**Computed band gap and volume per atom for crystals that contain aluminium**

This table collects calculated band gap and volume per atom for 12 crystals that contain aluminium, obtained with r2SCAN+rVV10 in VASP. Unlike the other columns, the mean atomic mass is not calculated but taken from the formula.

\begin{tabular}{lrrr}
\hline
crystal & band gap (eV) & mean atomic mass (u) & volume per atom (Å³) \\
\hline
YAlO3 (R-3c) & 5.6 & 33 & 10.02 \\
LaAlO3 (Imma) & 4.2 & 43 & 10.80 \\
LaAlO3 (cubic perovskite) & 4.0 & 43 & 10.77 \\
Al4TeSe2S (P3m1) & 1.0 & 53 & 25.62 \\
Sc3AlN4 (Pm-3m) & 0.8 & 27 & 10.75 \\
Al2GaB3P3N3 (P-62m) & 0.5 & 24 & 14.97 \\
AlGaIn2Sb4 (P-42m) & 0.4 & 102 & 31.73 \\
Al2GaInSbAsP2 (Cm) & 0.3 & 62 & 24.11 \\
Al2AsN (P4/mmm) & 0.0 & 36 & 13.46 \\
Hf2AlN (P6\_3/mmc) & 0.0 & 99 & 15.47 \\
NbAl3 (I4/mmm) & 0.0 & 43 & 15.66 \\
AlCu (P4/mmm) & 0.0 & 45 & 12.89 \\
\hline
\end{tabular}

The volume per atom ranges from 10.02 Å³ for YAlO3 to 31.73 Å³ for AlGaIn2Sb4. A larger volume per atom mostly goes with a higher mean atomic mass in this table.

The tendency does not hold for Al2GaB3P3N3 and LaAlO3 (cubic perovskite). Although Al2GaB3P3N3 has a larger volume per atom, 14.97 Å³ against 10.77 Å³, its mean atomic mass of 24 u is lower than the 43 u of LaAlO3 (cubic perovskite). The mean volume per atom is 23.60 Å³ for the 3 crystals that contain gallium and 13.94 Å³ for the others.